### Computed band gaps of crystals that contain cadmium

PBE calculations in SIESTA 5.4.2 supplied the band gaps of the 9 crystals that contain cadmium in the following table. The structures used here come from an earlier relaxation carried out with PBEsol. Unlike the other quantities, the mean atomic mass requires no calculation beyond the formula.

```
crystal	structure	mean atomic mass (u)	band gap (eV)
Ga2CdS4	I-4	54.3	2.38
Mg4CdO5	Cm	29.0	1.95
MgCd3S4	R3m	61.2	1.62
ZnCd2S3	C2	64.4	1.61
Cd5SeS4	Imm2	76.9	1.12
MgCdCu4Si2Se8	Pm	67.4	0.76
CdSnSeS	R3m	85.5	0.61
BaCdBiF	P4/nmm	119.4	0.27
CdPt7	Fm-3m	184.7	0.00
```

- On the whole, the mean atomic mass is lower where the band gap is larger.
- A departure from this is found for Ga2CdS4 and Mg4CdO5. Although the band gap of Ga2CdS4 is larger (2.38 eV versus 1.95 eV), its mean atomic mass is higher (54.3 u versus 29.0 u).
- The 5 crystals that contain sulfur have a mean band gap of 1.47 eV, the remainder one of 0.74 eV.
- Ga2CdS4 shows the largest band gap in the table (2.38 eV), CdPt7 the smallest (0.00 eV).

These results do not indicate which of the crystals can be prepared. Some of them have so far existed only on paper.